Crystals that contain niobium: volume per atom, Drude plasma energy and longitudinal speed of sound

What this table holds is the volume per atom, Drude plasma energy and longitudinal speed of sound of 20 crystals that contain niobium. None of it is measured: every value comes from PBEsol calculations run in the unnamed plane-wave code.

\begin{tabular}{lrrr}
\hline
crystal & volume per atom (Å³) & Drude plasma energy (eV) & longitudinal speed of sound (km/s) \\
\hline
NbB2 (P6/mmm) & 9.099 & 8.51 & 9.2 \\
Ti2NbC2N (I4mm) & 10.125 & 6.03 & 9.6 \\
TaNbN2 (P-3m1) & 10.621 & 4.60 & 7.2 \\
TaNbMoC3 (I4mm) & 10.716 & 6.21 & 7.7 \\
HfNbWC3 (P3m1) & 11.073 & 4.74 & 7.0 \\
TiNbN2 (R3m) & 12.437 & 4.86 & 7.5 \\
TaNbN (P4/nmm) & 12.853 & 5.37 & 5.9 \\
NbAlNiRu (P4mm) & 13.730 & 4.71 & 5.9 \\
NbCuRhRu (P4mm) & 13.985 & 4.02 & 5.8 \\
TiNbSi2Ge2 (F222) & 14.878 & 4.17 & 7.0 \\
NbAl2Ir (P4/mmm) & 15.040 & 5.41 & 5.6 \\
NbVMo (I4mm) & 15.193 & 6.71 & 5.6 \\
NbMoGe4 (P4/mmm) & 15.375 & 3.58 & 6.3 \\
TiNbSiGe (Cmm2) & 15.474 & 4.69 & 6.1 \\
TiNbAl4 (Amm2) & 15.704 & 4.09 & 7.4 \\
TiNbMo2 (Cmmm) & 15.848 & 6.72 & 5.9 \\
NbMoSi (P3m1) & 16.137 & 5.99 & 5.7 \\
NbMo (P2\_1/m) & 16.293 & 8.00 & 5.9 \\
ZrNbSi2 (R-3m) & 17.716 & 3.61 & 6.2 \\
TaNb2 (cubic Laves) & 18.099 & 4.36 & 5.0 \\
\hline
\end{tabular}

In this table the Drude plasma energy and the volume per atom don't show any clear relation to each other.